This table gives the maximum gap near the Fermi level and defect formation energy for 14 point defects in crystals that contain sodium. The values come from calculations with PBE, done in GPAW.

| crystal | crystal structure | defect | max. gap near the Fermi level (eV) | defect formation energy (eV) |
|---|---|---|---|---|
| NaCuSe | Cmme | Se interstitial, +0.8% biaxial strain in the (110) plane, cell of 25 atoms | 0.6 | 1.3 |
| Na2AgBi3S6 | C2/m | Ag-on-Na antisite, cell of 24 atoms | 0.8 | 2.2 |
| NaAg3Br2Cl2 | P4mm | Cl vacancy (next to 5 Ag and 1 Na), cell of 31 atoms | 1.0 | 2.0 |
| KNaSb2O6 | R3 | Sb vacancy (site 1 of 2), cell of 29 atoms | 1.4 | 12.3 |
| Na2SeO4 | Fddd | Na interstitial, cell of 29 atoms | 1.4 | 0.4 |
| Na2S | antifluorite | S interstitial, cell of 49 atoms | 2.0 | 4.1 |
| Na5ReO6 | C2/m | Na vacancy (site 3 of 3), cell of 35 atoms | 2.2 | 3.6 |
| K2NaCl3 | P-3m1 | H interstitial, cell of 25 atoms | 2.2 | 2.4 |
| NaLuS2 | R-3m | S interstitial, cell of 29 atoms | 2.3 | 1.8 |
| NaAgCl2 | P2/m | Ag vacancy (site 2 of 2), cell of 23 atoms | 2.5 | 0.8 |
| KNaCl2 | R-3m | O interstitial, cell of 29 atoms | 3.3 | 1.2 |
| NaBr | R-3m | Na vacancy, +1.5% biaxial strain in the (111) plane, cell of 31 atoms | 4.1 | 1.0 |
| Na3ZrF8 | Cmcm | F vacancy (next to 1 Na and 1 Zr), cell of 23 atoms | 4.8 | 1.0 |
| Na6BrCl5 | Cmmm | Na vacancy (site 4 of 4), cell of 23 atoms | 4.8 | 4.6 |

The defect formation energy does not follow the maximum gap near the Fermi level in any clear way in this table.

Each defect is neutral. Its energy is given for atoms exchanged with the pure elements.